This table contains 17 crystals that contain copper. Their density of states near the Fermi level and volume per atom were computed with PBE+D3(BJ) in GPAW.

```
crystal            DOS within 0.2 eV of the Fermi level (states/eV per atom)  volume per atom (Å³)
CuAuO4 (Amm2)                                                           0.64                11.281
LiLuCu2 (Heusler)                                                       0.68                16.127
CuO2 (Cmcm)                                                             0.98                 9.446
CuSbSe2 (Immm)                                                          0.19                26.870
MgCuPBr (R3m)                                                           0.29                19.972
CuSe (rock salt)                                                        0.50                16.304
CuSbI2Cl2 (P3m1)                                                        0.66                27.827
BeCuCl4 (P-4m2)                                                         0.59                20.726
ZnCuS2 (P-4m2)                                                          0.64                18.286
AlCuAsI (R3m)                                                           0.36                22.560
CuBiTe2 (P-4m2)                                                         0.08                29.113
LiCu2 (P6/mmm)                                                          0.29                12.120
CuCl2 (fluorite)                                                        1.58                18.883
CuS (Pmmn)                                                              0.56                15.314
AlCu (Pmmn)                                                             0.24                13.082
MgCuPI (R3m)                                                            0.66                22.139
ZnCuCl4 (P-4m2)                                                         0.60                23.307
```

With 1.58 states/eV per atom, the density of states near the Fermi level of CuCl2 is the highest in the table. That of CuBiTe2, 0.08 states/eV per atom, is the lowest. Within this set, the density of states near the Fermi level gives no clear indication of the volume per atom. Crystals that contain chlorine, 4 in number, average 0.86 states/eV per atom in density of states near the Fermi level, while the remaining crystals average 0.47 states/eV per atom.